For 8 point defects in crystals that contain indium, we calculated the change in volume per atom and distance to the site's neighbours with CHGNet 0.3.0+D3(BJ), using the chgnet package. The results are collected in the table below.

| crystal | crystal structure | defect | change in volume (%) | mean distance to neighbours (Å) |
|---|---|---|---|---|
| Al4In3As7 | R3m | P-doped, cell of 42 atoms | -0.718 | 2.36 |
| LiInO2 | P4/nmm | 12.5% Mn, +1.5% biaxial strain in the (001) plane | 0.813 | 2.03 |
| Ga3InTe4 | P3m1 | 25% As | -6.299 | 2.50 |
| AlInO3 | Cm | 16.7% Sn | 0.065 | 2.03 |
| ScAl2InO6 | R3 | W-doped, cell of 40 atoms | 0.441 | 2.16 |
| Ga5InAs6 | Cm | 10% Fe | -0.901 | 2.24 |
| InSe | R3m | 25% Ir | -8.483 | 2.48 |
| In4AsP3 | P-43m | N-doped, cell of 32 atoms | -3.586 | 2.17 |

The change in volume per atom is largest for LiInO2 with 12.5% Mn (0.813 %) and smallest for InSe with 25% Ir (-8.483 %). On the whole, the distance to the site's neighbours falls as the change in volume per atom rises. One departure concerns P-doped Al4In3As7 and N-doped In4AsP3. With -0.718 %, P-doped Al4In3As7 has a larger change in volume per atom than N-doped In4AsP3 with -3.586 %, but its distance to the site's neighbours is larger: 2.36 Å compared with 2.17 Å.